**Films that contain germanium: surface energy and mean nearest-neighbour distance**

In this section we turn to 11 films that contain germanium, whose surface energy and mean nearest-neighbour distance were calculated with MACE-MPA-0 using MACE 0.3.16 and are set out in the table below.

| crystal | crystal structure | film | surface energy (J/m²) | mean nearest-neighbour distance (Å) |
|---|---|---|---|---|
| Co2SiGe(001) | P2_1 | 8.9 Å | 1.7 | 2.28 |
| TiNbGe4(010) | Amm2 | 7.4 Å | 1.6 | 2.61 |
| Mn3Ge(0001) | P6_3/mmc | 6.2 Å | 1.6 | 2.55 |
| NiGe(110) | Pnma | 7.2 Å | 1.4 | 2.32 |
| TiNiGe2(100) | Pmn2_1 | 9.7 Å | 1.2 | 2.48 |
| CoIrGe2(001) | P2_1 | 14.4 Å | 1.1 | 2.41 |
| ZrGeSb(101) | P4/nmm | 13.8 Å | 1.1 | 2.82 |
| CaSiGe(11-20) | R3m | 7.8 Å | 0.9 | 2.61 |
| SrPd2Ge2(100) | I4/mmm | 4.4 Å | 0.8 | 2.61 |
| Si2GeC(11-20) | R3m | 8.4 Å | 0.7 | 2.02 |
| BeGeAsP(11-20) | R3m | 7.6 Å | 0.6 | 2.23 |

The mean nearest-neighbour distance and the surface energy of these crystals do not appear to be related in any clear way. Among these crystals the mean nearest-neighbour distance is largest for ZrGeSb(101), at 2.82 Å, and smallest for Si2GeC(11-20), at 2.02 Å.